The maximum zone-centre phonon frequency without LO shift and mean nearest-neighbour distance of crystals of space group Amm2

We calculated the maximum zone-centre phonon frequency without LO shift and mean nearest-neighbour distance for 13 crystals of space group Amm2 with PBE in the unnamed plane-wave code. The results are given in the table.

\begin{tabular}{lrr}
\hline
crystal & max. phonon at Γ, no LO shift (cm⁻¹) & mean nearest-neighbour distance (Å) \\
\hline
Ga3InSb4 & 198.94 & 2.7138 \\
W2Si3Ge & 407.81 & 2.6267 \\
Ga4SbAs2P & 316.69 & 2.4637 \\
Al4As3P & 390.03 & 2.4356 \\
Ga3InP4 & 350.17 & 2.4071 \\
Si5Sn & 485.21 & 2.3979 \\
SrHf2SnO6 & 738.86 & 2.1162 \\
NaYZr2O6 & 756.97 & 2.0913 \\
Sr2ZrTiO6 & 738.30 & 2.0714 \\
Ga3InN4 & 646.89 & 1.9909 \\
VSn2SbO6 & 812.38 & 1.9131 \\
SnP2H5CI3 & 3106.22 & 1.8525 \\
SiPN3 & 1103.90 & 1.6732 \\
\hline
\end{tabular}

The largest mean nearest-neighbour distance in the table belonged to Ga3InSb4, at 2.7138 Å, while SiPN3 had the smallest mean nearest-neighbour distance, at 1.6732 Å. On the whole, the mean nearest-neighbour distance was smaller where the maximum zone-centre phonon frequency without LO shift was higher. Comparing W2Si3Ge with Ga3InP4 gave a counterexample. The maximum zone-centre phonon frequency without LO shift of W2Si3Ge, 407.81 cm⁻¹, was higher than that of Ga3InP4, 350.17 cm⁻¹, whereas its mean nearest-neighbour distance, 2.6267 Å, was larger than the 2.4071 Å found for Ga3InP4.